The following table gives calculated values of shear modulus, elastic constant C44 and elastic constant C11 for 15 crystals of three elements. The calculations were carried out in LAMMPS at the Stillinger-Weber level.

\begin{tabular}{lrrrr}
\hline
crystal & structure & shear modulus (GPa) & C44 (GPa) & C11 (GPa) \\
\hline
Cd5HgTe6 & P3m1 & 18.9 & 17.17 & 70.01 \\
CdHg3Te4 & P-43m & 15.7 & 18.96 & 58.21 \\
Hg4SeS3 & P3m1 & 22.7 & 20.44 & 96.01 \\
ZnHg4S5 & R3m & 26.2 & 23.12 & 115.39 \\
Zn5Te4S & R3m & 26.8 & 23.14 & 115.47 \\
Zn4Te3Se & R3m & 25.8 & 23.62 & 103.12 \\
Zn4Te3Se & P3m1 & 25.8 & 23.62 & 102.22 \\
Zn4CdS5 & R3m & 29.3 & 25.04 & 121.76 \\
ZnCdTe2 & I-42d & 20.3 & 25.06 & 68.76 \\
Cd2TeS & R3m & 26.2 & 25.60 & 81.96 \\
Hg4SeS3 & P-43m & 22.7 & 27.50 & 86.38 \\
Zn3TeS2 & R3 & 35.4 & 29.78 & 156.50 \\
Cd4TeS3 & P3m1 & 33.0 & 30.94 & 101.01 \\
Cd2SeS & I-42d & 36.0 & 40.77 & 97.10 \\
ZnCd3S4 & P-43m & 38.6 & 43.40 & 107.67 \\
\hline
\end{tabular}

Of all the crystals listed, Zn3TeS2 shows the highest elastic constant C11 (156.50 GPa) and CdHg3Te4 the lowest (58.21 GPa). The elastic constant C11 and the shear modulus broadly rise together: crystals whose elastic constant C11 is higher usually also have a higher shear modulus. One pair that departs from this trend is ZnHg4S5 and Cd2SeS. Although the elastic constant C11 of ZnHg4S5 is higher (115.39 GPa compared with 97.10 GPa), its shear modulus of 26.2 GPa is lower than the 36.0 GPa found for Cd2SeS. For Hg4SeS3 (P3m1) the elastic constant C11 is 96.01 GPa and for Cd2SeS it is 97.10 GPa, so the two hardly differ, yet the shear modulus amounts to 22.7 GPa in the first case and 36.0 GPa in the second. Splitting the table into the 10 crystals that contain sulfur and the rest, we obtain mean elastic constant C11 values of 107.92 GPa and 80.46 GPa, respectively.